I calculated the band gap, lattice parameter a and density of 6 crystals of space group I-42m that contain phosphorus with PBEsol, using GPAW, and collect the results in the table below. The mean atomic mass is given for reference and comes from the chemical formula, not from any calculation.

```
crystal,band gap (eV),mean atomic mass (u),a (Å),density (g/cm³)
NiSi3P4,0.3,33.36,5.169,3.199
Al3InP4,1.6,39.96,5.571,3.076
LiAg2PS4,1.6,47.74,5.611,3.836
Al4Sb3P,1.0,63.02,5.980,3.926
TlAg2PS4,1.3,72.42,6.556,5.530
In4BiP3,0.0,95.15,6.074,5.664
```

At 6.556 Å, the lattice parameter a of TlAg2PS4 is the largest in the table. The smallest lattice parameter a, 5.169 Å, belongs to NiSi3P4. I observe a general tendency for the mean atomic mass to be higher in crystals whose lattice parameter a is larger, with some exceptions. An exception is TlAg2PS4: its lattice parameter a of 6.556 Å is larger than that of In4BiP3 (6.074 Å), but its mean atomic mass is lower, 72.42 u compared with 95.15 u.

The band gaps reported here were obtained with PBEsol, which usually underestimates band gaps compared with experiment.